# Crystals that contain ruthenium and their calculated volumes per atom

Using MACE 0.3.16 with MACE-MPA-0, we computed the volumes per atom of 10 crystals that contain ruthenium, and the table reports the results. Unlike the other columns, the mean atomic mass is fixed by the formula and was not calculated.

| crystal | structure | volume per atom (Å³) | mean atomic mass (u) |
|---|---|---|---|
| RuSnAs2 | R3m | 23.6 | 92 |
| SrHfRu2Si2 | P4mm | 20.2 | 87 |
| Ti2Nb2CoRu3 | Fmmm | 15.0 | 80 |
| PdRuOs4 | Cmme | 14.9 | 161 |
| Ru3Mo | Cu3Au type | 14.5 | 100 |
| Ti3AlRu4 | Im-3m | 14.3 | 72 |
| SrCdRuO4 | I4mm | 13.6 | 52 |
| Al5Ni3CuRu | P4mm | 12.6 | 48 |
| TiRuO3 | R3c | 10.4 | 39 |
| Sc2AlRuO6 | I4/m | 10.3 | 31 |

The largest volume per atom in the table belongs to RuSnAs2 (23.6 Å³), and the smallest to Sc2AlRuO6 (10.3 Å³). Crystals with a higher mean atomic mass tend to have a larger volume per atom as well, although the trend is not strict.

Compared with RuSnAs2, PdRuOs4 has a higher mean atomic mass (161 u versus 92 u) but a volume per atom that is smaller (14.9 Å³ versus 23.6 Å³), contrary to the general tendency. A further exception is found for Ru3Mo and SrHfRu2Si2: Ru3Mo has the higher mean atomic mass (100 u against 87 u), yet its volume per atom of 14.5 Å³ is smaller than the value of 20.2 Å³ for SrHfRu2Si2. The 3 crystals that contain oxygen have a mean volume per atom of 11.4 Å³, the others one of 16.4 Å³.